Change in volume per atom and substitution energy of tin-doped crystals that contain antimony

This table lists the change in volume per atom and substitution energy of 7 tin-doped crystals that contain antimony. All values were calculated with PET-OMat-S in UPET.

| crystal | crystal structure | defect | change in volume (%) | substitution energy (eV) |
|---|---|---|---|---|
| Ga3SbS4 | I4/mmm | Sn-doped, cell of 32 atoms | −0.3 | −0.591 |
| Cu2Sb | P4/nmm | Sn-doped, cell of 24 atoms | −0.2 | −0.034 |
| CaMn2Sb2 | P-3m1 | Sn-doped, cell of 30 atoms | −0.1 | 0.591 |
| GaInSb2 | R3m | Sn-doped, cell of 28 atoms | 0.6 | 0.337 |
| Na2Mn2SbAs | P4mm | Sn-doped, cell of 24 atoms | 1.1 | 0.500 |
| Al8SbAs7 | C2 | Sn-doped, cell of 32 atoms | 1.4 | 1.071 |
| Al3Ga3Sb4As2 | Cm | Sn-doped, cell of 24 atoms | 2.4 | 0.711 |

As a rule, the change in volume per atom is larger where the substitution energy is higher. This is a tendency, not a strict law. Compare Sn-doped CaMn2Sb2 with Sn-doped GaInSb2. Although Sn-doped CaMn2Sb2 has the higher substitution energy (0.591 eV, against 0.337 eV), its change in volume per atom of −0.1 % is smaller than the 0.6 % of Sn-doped GaInSb2. The 3 crystals that contain arsenic have a mean change in volume per atom of 1.6 %. The others have a mean of 0.0 %. Defect energies in this set are for neutral defects, with atoms exchanged with the pure elements.